## Calculated transverse speed of sound, Young's modulus, longitudinal speed of sound and mean nearest-neighbour distance for a set of crystals that contain copper

We report transverse speed of sound, Young's modulus, longitudinal speed of sound and mean nearest-neighbour distance of 7 crystals that contain copper, all computed with MACE-MPA-0+D3(BJ) using MACE.

```json
[
  {"crystal": "Y4Cu4Se3SO4", "structure": "I4mm", "transverse speed of sound (km/s)": 2.35, "Young's modulus (GPa)": 89, "longitudinal speed of sound (km/s)": 4.431, "mean nearest-neighbour distance (Å)": 2.3316},
  {"crystal": "CuAgS", "structure": "Cmcm", "transverse speed of sound (km/s)": 1.26, "Young's modulus (GPa)": 27, "longitudinal speed of sound (km/s)": 2.886, "mean nearest-neighbour distance (Å)": 2.3142},
  {"crystal": "Ba2Cu2O3", "structure": "C2/m", "transverse speed of sound (km/s)": 1.67, "Young's modulus (GPa)": 38, "longitudinal speed of sound (km/s)": 3.554, "mean nearest-neighbour distance (Å)": 2.0068},
  {"crystal": "TaCuO3", "structure": "R-3c", "transverse speed of sound (km/s)": 2.83, "Young's modulus (GPa)": 189, "longitudinal speed of sound (km/s)": 5.961, "mean nearest-neighbour distance (Å)": 2.0063},
  {"crystal": "Sc2InCu3O6", "structure": "C2/m", "transverse speed of sound (km/s)": 2.70, "Young's modulus (GPa)": 103, "longitudinal speed of sound (km/s)": 5.998, "mean nearest-neighbour distance (Å)": 1.9148},
  {"crystal": "ScGaCu2O4", "structure": "P-3m1", "transverse speed of sound (km/s)": 2.83, "Young's modulus (GPa)": 114, "longitudinal speed of sound (km/s)": 5.967, "mean nearest-neighbour distance (Å)": 1.9066},
  {"crystal": "AlGaCu2O4", "structure": "Pnnm", "transverse speed of sound (km/s)": 3.34, "Young's modulus (GPa)": 167, "longitudinal speed of sound (km/s)": 6.589, "mean nearest-neighbour distance (Å)": 1.8844}
]
```

Crystals with a higher transverse speed of sound mostly have a higher Young's modulus as well. AlGaCu2O4 and TaCuO3 run against this trend. The transverse speed of sound of AlGaCu2O4 is higher (3.34 km/s against 2.83 km/s), but its Young's modulus is lower (167 GPa against 189 GPa). Extremes of Young's modulus: TaCuO3 at 189 GPa and CuAgS at 27 GPa.